### Calculated volume per atom, effective hole mass and minimum direct gap of crystals of space group Imm2

This table covers 14 crystals of space group Imm2. The columns give volume per atom, effective hole mass and minimum direct gap, calculated with LDA in CP2K.

```
crystal      volume per atom (Å³)  hole mass (mₑ)  minimum direct gap (eV)
Ge2N2O                      13.26            1.40                      3.6
ScAlGaN3                     9.49            0.52                      2.0
Ga5AsP4                     20.18            0.20                      1.4
SiGe2                       20.99            0.13                      1.0
YScAlN3                     11.15            0.42                      0.9
ZnCd2Te3                    31.34            0.16                      0.8
GaIn2P3                     23.06            0.14                      0.7
Cd4HgS5                     24.47            0.17                      0.5
AlGa2SbAs2                  24.12            0.10                      0.5
AlGaInAs3                   23.95            0.09                      0.5
Ga5SbAs2P2                  22.20            0.10                      0.4
Al2GaIn2Sb5                 30.26            0.07                      0.4
Zn3Hg2SeS4                  21.55            0.15                      0.4
AlGa6Sb7                    27.87            0.05                      0.3
```

The volume per atom is largest for ZnCd2Te3 (31.34 Å³) and smallest for ScAlGaN3 (9.49 Å³). Sorted by effective hole mass, the crystals show a mostly falling volume per atom. A crystal with a larger effective hole mass usually has a smaller volume per atom. ZnCd2Te3 does not follow this. Its effective hole mass is larger than that of AlGaInAs3, 0.16 mₑ against 0.09 mₑ. Yet its volume per atom is larger: 31.34 Å³ against 23.95 Å³. Cd4HgS5 and SiGe2 likewise do not follow the tendency. For Cd4HgS5, the effective hole mass is 0.17 mₑ. For SiGe2, it is 0.13 mₑ. The volume per atom is 24.47 Å³ for Cd4HgS5 and 20.99 Å³ for SiGe2. So Cd4HgS5 has the larger effective hole mass, but its volume per atom is larger. Split the table by whether the crystals contain nitrogen. The 3 that do have a mean volume per atom of 11.30 Å³. The others have a mean of 24.54 Å³.